We start from a table of 10 crystals of two elements. For each one it gives the elastic constant C11, elastic constant C33 and volume per atom, as calculated with PBEsol in VASP.

| crystal | structure | C11 (GPa) | C33 (GPa) | volume per atom (Å³) |
|---|---|---|---|---|
| CdTe | P6_422 | 65.67 | 73.85 | 30.364 |
| Ta3Cu2 | P-3m1 | 205.41 | 276.89 | 16.298 |
| Al3Cu | P-3m1 | 139.74 | 151.64 | 14.756 |
| Al3Cd | P-6m2 | 105.76 | 103.64 | 17.620 |
| Ti3Pd5 | P4/mmm | 211.02 | 292.55 | 15.024 |
| GaP | R-3m | 152.70 | 188.76 | 20.157 |
| RhO2 | rutile | 307.50 | 568.54 | 10.230 |
| CoCu | P-3m1 | 323.05 | 345.74 | 10.866 |
| ReW3 | P4_2/mmc | 614.36 | 607.69 | 15.645 |
| Al3Cu | R-3m | 132.82 | 157.73 | 14.808 |

On the whole, a higher elastic constant C33 goes with a higher elastic constant C11 in this table. Not every pair follows this. Although RhO2 has a higher elastic constant C33 than CoCu (568.54 GPa against 345.74 GPa), its elastic constant C11 is lower (307.50 GPa against 323.05 GPa).